### Computed data for crystals of space group Pnma: density of states near the Fermi level and lattice parameter b

For 6 crystals of space group Pnma, the table gives the density of states near the Fermi level and lattice parameter b as calculated with LDA in GPAW 26.7.0.

| crystal | DOS within 0.2 eV of the Fermi level (states/eV per atom) | b (Å) |
|---|---|---|
| NiB | 0.39 | 2.937 |
| TiSi | 0.29 | 3.595 |
| NiGe | 0.29 | 3.428 |
| ZrSi | 0.27 | 3.745 |
| PdSi | 0.23 | 3.433 |
| HfSi | 0.22 | 3.732 |

Where the density of states near the Fermi level is higher, the lattice parameter b is mostly smaller. One exception is TiSi, whose density of states near the Fermi level (0.29 states/eV per atom) is higher than that of PdSi (0.23 states/eV per atom) while its lattice parameter b (3.595 Å) is larger than that of PdSi (3.433 Å). Among these crystals, NiB has the highest density of states near the Fermi level, at 0.39 states/eV per atom, and HfSi the lowest density of states near the Fermi level, at 0.22 states/eV per atom.